Below are 12 crystals of space group Pmm2 that contain oxygen. Their lattice parameter a, density and effective electron mass come from r2SCAN+rVV10 calculations run in the unnamed plane-wave code.

```
crystal     a (Å)  density (g/cm³)  electron mass (mₑ)
Ba2HfTiO6    4.09              7.2               1.806
HfTa2GeO8    3.38              9.0               0.826
BaZr2PbO6    4.17              7.1               0.713
TaSn2BiO6    3.84              7.5               0.658
HfTi2GeO8    3.10              6.0               0.545
NbPb2BiO6    3.92              8.2               0.545
TaPb2BiO6    3.91              9.1               0.544
HfSi2GeO8    2.90              5.9               0.434
MgGe4SnO6    3.95              4.9               0.422
ZrSn2Pb3O9   4.09              8.7               0.409
Zr2SnPbO6    4.08              7.0               0.353
ZrHf2Pb3O9   4.11              9.4               0.323
```

Sorted by lattice parameter a, the crystals show no clear pattern in their effective electron masses. With a lattice parameter a of 4.09 Å for Ba2HfTiO6 and 4.11 Å for ZrHf2Pb3O9, the two are close in lattice parameter a. Their effective electron masses, 1.806 mₑ and 0.323 mₑ, are not. The effective electron mass is largest for Ba2HfTiO6 (1.806 mₑ) and smallest for ZrHf2Pb3O9 (0.323 mₑ).